Calculations with PBE in Quantum ESPRESSO supplied the mean nearest-neighbour distance and lattice parameter c shown here for 6 crystals of space group P-62m that contain arsenic. Mean atomic mass is not a calculated result but follows from the chemical formula.

| crystal | mean nearest-neighbour distance (Å) | mean atomic mass (u) | c (Å) |
|---|---|---|---|
| MnPdAs | 2.58 | 78.76 | 3.750 |
| TaAs | 2.54 | 127.94 | 3.308 |
| NiPdAs | 2.52 | 80.01 | 3.006 |
| FePtAs | 2.51 | 108.62 | 2.866 |
| TiFeAs | 2.48 | 59.54 | 3.539 |
| MnFeAs | 2.43 | 61.90 | 3.346 |

Sorting by mean atomic mass shows a tendency: the higher the mean atomic mass, the smaller the lattice parameter c, with some departures. Consider MnPdAs and TiFeAs. Although the mean atomic mass of MnPdAs is higher (78.76 u against 59.54 u), its lattice parameter c is larger: 3.750 Å against 3.539 Å. At 3.750 Å, the lattice parameter c of MnPdAs is the largest listed. FePtAs sits at the other end with 2.866 Å.